### Surface energy and density of states near the Fermi level across a set of films with (10-10) faces

The table below collects the surface energy and density of states near the Fermi level of 10 films with (10-10) faces, all of them calculated with LDA in GPAW 26.7.0.

```json
[
  {"crystal": "CuO(10-10)", "crystal structure": "wurtzite", "film": "8.1 Å", "surface energy (J/m²)": 0.8, "DOS within 0.2 eV of the Fermi level (states/eV per atom)": 1.1},
  {"crystal": "Ag2F(10-10)", "crystal structure": "CdI2 type", "film": "7.5 Å", "surface energy (J/m²)": 0.9, "DOS within 0.2 eV of the Fermi level (states/eV per atom)": 0.2},
  {"crystal": "InNi(10-10)", "crystal structure": "P6/mmm", "film": "14.8 Å", "surface energy (J/m²)": 1.7, "DOS within 0.2 eV of the Fermi level (states/eV per atom)": 0.6},
  {"crystal": "LiCu2Sn(10-10)", "crystal structure": "P6_3/mmc", "film": "7.3 Å", "surface energy (J/m²)": 1.7, "DOS within 0.2 eV of the Fermi level (states/eV per atom)": 0.4},
  {"crystal": "TaGeC2(10-10)", "crystal structure": "P6_3mc", "film": "8.4 Å", "surface energy (J/m²)": 1.8, "DOS within 0.2 eV of the Fermi level (states/eV per atom)": 0.3},
  {"crystal": "NiCu(10-10)", "crystal structure": "R-3m", "film": "5.6 Å", "surface energy (J/m²)": 2.6, "DOS within 0.2 eV of the Fermi level (states/eV per atom)": 1.3},
  {"crystal": "ZrN(10-10)", "crystal structure": "NiAs type", "film": "8.2 Å", "surface energy (J/m²)": 2.6, "DOS within 0.2 eV of the Fermi level (states/eV per atom)": 0.4},
  {"crystal": "RbC8(10-10)", "crystal structure": "P6/mmm", "film": "17.1 Å", "surface energy (J/m²)": 3.0, "DOS within 0.2 eV of the Fermi level (states/eV per atom)": 0.4},
  {"crystal": "ZrTiN2(10-10)", "crystal structure": "R-3m", "film": "4.5 Å", "surface energy (J/m²)": 3.2, "DOS within 0.2 eV of the Fermi level (states/eV per atom)": 0.5},
  {"crystal": "WMo2(10-10)", "crystal structure": "CdI2 type", "film": "7.6 Å", "surface energy (J/m²)": 3.6, "DOS within 0.2 eV of the Fermi level (states/eV per atom)": 0.9}
]
```

Among these crystals the density of states near the Fermi level is highest for NiCu(10-10), at 1.3 states/eV per atom, and lowest for Ag2F(10-10), at 0.2 states/eV per atom. As far as this set of crystals is concerned, the surface energy gives no clear indication of the density of states near the Fermi level.